Minimum direct gap, electron affinity and ionisation energy of films with (110) faces: calculated values

In the table that follows, 8 films with (110) faces are listed together with their minimum direct gap, electron affinity and ionisation energy. These values were not measured but calculated, with WC in SIESTA 5.4.2. The crystal structures had been relaxed beforehand with PBEsol.

```
crystal	crystal structure	film	minimum direct gap (eV)	electron affinity (eV)	ionisation energy (eV)
GaN(110)	zinc blende	4.9 Å	1.857	4.185	5.534
HgS(110)	zinc blende	6.3 Å	1.225	4.097	5.322
HgSe(110)	zinc blende	10.9 Å	0.531	4.761	5.292
AlAs(110)	zinc blende	18.1 Å	1.474	4.384	5.265
SiC(110)	zinc blende	10.8 Å, H-capped	1.828	3.388	5.103
LaTaN2O(110)	Fmmm	11.2 Å	1.180	3.477	4.626
SnC(110)	zinc blende	8.9 Å, H-capped	1.943	2.701	4.447
ScPdSb(110)	half-Heusler	4.4 Å	0.700	3.283	3.879
```

As a tendency, the electron affinity increased along with the ionisation energy across the table. An exception was found in GaN(110) and HgSe(110). Although the ionisation energy was higher for GaN(110) (5.534 eV) than for HgSe(110) (5.292 eV), the electron affinity of GaN(110) was smaller: 4.185 eV against 4.761 eV.